Calculated density of states near the Fermi level and mean nearest-neighbour distance are given here for 11 films that contain boron. The method is LDA, and the program is SIESTA.

```
crystal	crystal structure	film	DOS within 0.2 eV of the Fermi level (states/eV per atom)	mean nearest-neighbour distance (Å)
MoB(001)	Cmcm	7.7 Å	0.67	2.03
Nb3Mo2B5(001)	–	8 Å, Mo at the surface	0.57	2.04
Ta2Nb3B5(001)	–	8 Å, Ta at the surface	0.25	2.06
CoReB(100)	–	8 Å, Co at the surface	0.84	2.12
Co2PdRe3B3(100)	–	8 Å, Pd at the surface	0.67	2.13
Ta7V2B6(100)	–	9 Å, V at the surface	0.65	2.13
Co2PtRe3B3(100)	–	8 Å, Pt at the surface	0.70	2.14
Co2AuRe3B3(100)	–	8 Å, Au at the surface	0.67	2.15
Ta7Mo2B6(100)	–	9 Å, Mo at the surface	0.59	2.15
Ta3B2(100)	–	9 Å, Ta at the surface	0.53	2.16
Ta7Nb2B6(100)	–	9 Å, Nb at the surface	0.57	2.16
```

Sorting the table by the mean nearest-neighbour distance does not bring the densities of states near the Fermi level into any clear order.